## The volume per atom and elastic constant C33 of some crystals that contain strontium

This table covers 13 crystals that contain strontium. For each one it gives the volume per atom and elastic constant C33. We calculated these with SevenNet-0, using SevenNet.

```
crystal     structure  volume per atom (Å³)  C33 (GPa)
SrYCuAgO5        P4mm                13.881     100.90
Sr2ZrSnO6        P4mm                14.409     240.28
Sr3EuSi8          R32                23.128      85.89
SrCa6Sn        P4/mmm                38.263      29.91
Sr4Sb2O        I4/mmm                30.859      63.48
SrVBi2         I4/mmm                29.932      60.38
SrCaF4         P4/mmm                15.403     135.39
Sr2SbF         P4/mmm                30.038      60.74
Sr2TiN2Cl2     I4/mmm                18.471      39.32
SrS2           I4/mcm                24.390      62.45
Sr2Ge        P6_3/mmc                32.727      38.25
SrRuO3         P4/mbm                12.562     214.46
Sr3LaSi8          R32                23.242      94.01
```

In most cases, a larger volume per atom goes with a lower elastic constant C33. There may be exceptions. The trend does not hold for Sr4Sb2O and Sr2TiN2Cl2. Sr4Sb2O has a volume per atom of 30.859 Å³ and Sr2TiN2Cl2 one of 18.471 Å³. Still, the elastic constant C33 of Sr4Sb2O is higher: 63.48 GPa against 39.32 GPa.

We cannot tell from these calculations whether every crystal here can be made. Some are only on paper.